The table below lists the surface energy and mean nearest-neighbour distance of 17 films that contain silicon, calculated with PET-OMAD-S in UPET 0.3.1.

```
crystal,crystal structure,film,surface energy (J/m²),mean nearest-neighbour distance (Å)
Cs2SiF6(110),Fm-3m,12.5 Å,0.14,2.01
SiGe5C2(11-20),P3m1,9.0 Å,0.70,2.13
Si3Ge2Sn2C3(11-20),R3m,3.6 Å,0.88,1.99
SnGeSiC(11-20),P3m1,3.8 Å,0.92,2.00
ZrNiSi2(100),Pmn2_1,7.7 Å,1.61,2.41
PdPtSi2(100),Pmn2_1,8.8 Å,1.62,2.39
PtSi(001),Pnma,12.0 Å,1.68,2.41
FeSi2(110),fluorite,7.6 Å,1.77,2.29
TiPtSi2(010),P2_1/m,5.6 Å,1.86,2.43
WMoSi2Ge2(010),Cmmm,12.1 Å,1.89,2.58
TiNbSi3Ge(100),C2,8.4 Å,1.92,2.54
Cr2MoSi6(001),C222,12.9 Å,1.93,2.43
ZrSi(010),Pnma,7.5 Å,1.98,2.55
W2Si3Ge(010),Amm2,9.1 Å,2.07,2.54
WMoSi3Ge(010),Amm2,6.8 Å,2.08,2.56
NiPtSi2(010),Pmc2_1,5.9 Å,2.21,2.30
W2MoSi6(001),Fmmm,13.7 Å,2.22,2.54
```

Of all crystals listed, WMoSi2Ge2(010) shows the largest mean nearest-neighbour distance (2.58 Å). At the other end of the range stands Si3Ge2Sn2C3(11-20), with 1.99 Å. The mean nearest-neighbour distance and the surface energy show a broad tendency to go together. Crystals with a larger mean nearest-neighbour distance mostly also have a higher surface energy. The trend does not hold for all pairs. The mean nearest-neighbour distance of WMoSi2Ge2(010) is larger than that of NiPtSi2(010) (2.58 Å against 2.30 Å), but its surface energy is lower (1.89 J/m² against 2.21 J/m²). ZrNiSi2(100) and FeSi2(110) also depart from the tendency. The mean nearest-neighbour distance of ZrNiSi2(100) is larger (2.41 Å compared with 2.29 Å), but its surface energy is lower, at 1.61 J/m² against 1.77 J/m² for FeSi2(110).